# Computed minimum direct gaps across crystals that contain strontium

The table lists the minimum direct gaps of 10 crystals that contain strontium, calculated with PBE in VASP. A prior relaxation with PBEsol provided the crystal structures for these calculations. The mean atomic mass is not a calculated result but follows from the formula.

\begin{tabular}{lrr}
\hline
crystal & mean atomic mass (u) & minimum direct gap (eV) \\
\hline
SrMg2Bi2 (P-3m1) & 110.84 & 0.554 \\
SrSnS3 (Pnma) & 60.50 & 1.073 \\
SrTe (rock salt) & 107.61 & 2.391 \\
Sr2LaTaO6 (Pmm2) & 59.11 & 2.761 \\
BaSrTiSnO6 (F-43m) & 48.75 & 3.176 \\
SrHf2PbO6 (Pmm2) & 74.78 & 3.459 \\
Sr2ZrHfO6 (P4/mmm) & 54.09 & 3.781 \\
Sr3V2O8 (R-3m) & 37.90 & 3.833 \\
SrCaHf2O6 (P4/mmm) & 58.07 & 4.057 \\
Sr3CaHF7 (Amm2) & 36.41 & 5.129 \\
\hline
\end{tabular}

Where the mean atomic mass is higher, the minimum direct gap is usually smaller. SrHf2PbO6 has a higher mean atomic mass than Sr2LaTaO6 (74.78 u against 59.11 u), yet its minimum direct gap is larger: 3.459 eV against 2.761 eV. The minimum direct gap ranges from 0.554 eV for SrMg2Bi2 to 5.129 eV for Sr3CaHF7.